**Computed density of states near the Fermi level, surface energy, work function and mean nearest-neighbour distance across films that contain nitrogen**

Calculated with PBEsol in VASP, the density of states near the Fermi level, surface energy, work function and mean nearest-neighbour distance of 16 films that contain nitrogen are collected in the table below.

```
crystal         crystal structure    film  DOS within 0.2 eV of the Fermi level (states/eV per atom)  surface energy (J/m²)  work function (eV)  mean nearest-neighbour distance (Å)
ZrV2N3(10-10)               P-3m1  10.4 Å                                                      0.607                   2.14                4.34                               1.9835
AlBAsN(010)                    Cm   3.9 Å                                                      0.461                   1.65                4.26                               1.6690
WMoN2(11-20)                 P3m1   7.3 Å                                                      0.460                   1.59                4.25                               1.9777
ZrMo2N3(010)               Cmc2_1  15.0 Å                                                      0.447                   1.94                4.09                               2.1425
Zr2HfN3(10-10)              P-3m1   5.5 Å                                                      0.501                   2.87                3.82                               2.0727
Hf4CN(100)                   Cmmm   7.5 Å                                                      0.794                   2.62                3.68                               2.2127
TiWN(11-20)                  P3m1   7.5 Å                                                      0.669                   3.03                3.67                               2.0211
Ta3Mo3N4(110)                P4mm   4.3 Å                                                      0.876                   2.19                3.64                               2.0833
Ti4CN(100)                  I-4m2   6.2 Å                                                      0.741                   2.06                3.56                               2.0331
ZrHf2TiN4(010)               C2/m   4.7 Å                                                      0.616                   3.08                3.45                               2.1449
HfTiN(100)                 Pmn2_1   6.2 Å                                                      0.984                   2.70                3.26                               2.0227
Zr4CN(010)                   Cmmm  15.3 Å                                                      0.693                   2.08                3.22                               2.2499
HfTiCN(110)                P4/mmm   6.6 Å                                                      0.303                   1.76                3.16                               2.1485
HfTi4N5(010)                 Immm   6.4 Å                                                      0.400                   1.51                2.78                               2.0686
LuTiN2(110)                P4/mmm   4.5 Å                                                      0.504                   1.26                2.23                               2.0895
Ca2N(11-20)                  R-3m   3.6 Å                                                      0.396                   0.68                2.06                               2.1815
```

HfTiN(100) has the highest density of states near the Fermi level, 0.984 states/eV per atom, while HfTiCN(110) has the lowest, 0.303 states/eV per atom. Where the density of states near the Fermi level is higher, the surface energy is usually higher too. The tendency fails for Ti4CN(100) and Zr2HfN3(10-10). Although Ti4CN(100) has the higher density of states near the Fermi level, 0.741 states/eV per atom against 0.501 states/eV per atom, its surface energy of 2.06 J/m² is lower than the 2.87 J/m² of Zr2HfN3(10-10). Another case runs against the trend. Ta3Mo3N4(110) has a higher density of states near the Fermi level than ZrHf2TiN4(010), 0.876 states/eV per atom against 0.616 states/eV per atom, but its surface energy of 2.19 J/m² is lower than the 3.08 J/m² of ZrHf2TiN4(010). With almost equal densities of states near the Fermi level of 0.501 states/eV per atom and 0.504 states/eV per atom, the crystals Zr2HfN3(10-10) and LuTiN2(110) still differ in surface energy, at 2.87 J/m² and 1.26 J/m².